### Calculated maximum atomic spin moment and density of states near the Fermi level for point defects in crystals that contain selenium

The values in the following table are maximum atomic spin moment and density of states near the Fermi level for 8 point defects in crystals that contain selenium, all computed with PBE+D3(BJ) in VASP.

| crystal | crystal structure | defect | max. spin moment of an atom (μB) | DOS within 0.4 eV of the Fermi level (states/eV per atom) |
|---|---|---|---|---|
| NbWSe2S2 | P3m1 | Cr-doped, cell of 24 atoms | 1.49 | 0.30 |
| Ti2VSe2S4 | P3m1 | I-doped, cell of 36 atoms | 1.16 | 0.41 |
| TaVSe4 | P-6m2 | Se vacancy (next to 3 Ta), cell of 23 atoms | 0.89 | 0.42 |
| VPtTe2Se2 | Pm | As-doped, cell of 24 atoms | 1.14 | 0.47 |
| TiVSe2S2 | P3m1 | 12.5% Cl | 0.81 | 0.47 |
| NbVSe4 | P-6m2 | Mo-doped, cell of 24 atoms | 0.85 | 0.55 |
| Nb3VSe8 | P3m1 | Nb vacancy (site 1 of 3), cell of 35 atoms | 0.82 | 0.66 |
| LuNbSe4 | P-6m2 | Ti-doped, −1% biaxial strain in the (0001) plane, cell of 24 atoms | 0.03 | 0.75 |

The largest maximum atomic spin moment in the table belongs to Cr-doped NbWSe2S2 (1.49 μB), the smallest to Ti-doped LuNbSe4 (0.03 μB). Broadly, a larger maximum atomic spin moment comes with a lower density of states near the Fermi level in this table, although the pattern is not strict. The tendency does not hold for Mo-doped NbVSe4 and TiVSe2S2 with 12.5% Cl. Although Mo-doped NbVSe4 has the larger maximum atomic spin moment, 0.85 μB compared with 0.81 μB, its density of states near the Fermi level of 0.55 states/eV per atom is higher than the 0.47 states/eV per atom of TiVSe2S2 with 12.5% Cl. Averaged over the 3 crystals that contain sulfur, the maximum atomic spin moment is 1.15 μB. For the rest it is 0.75 μB.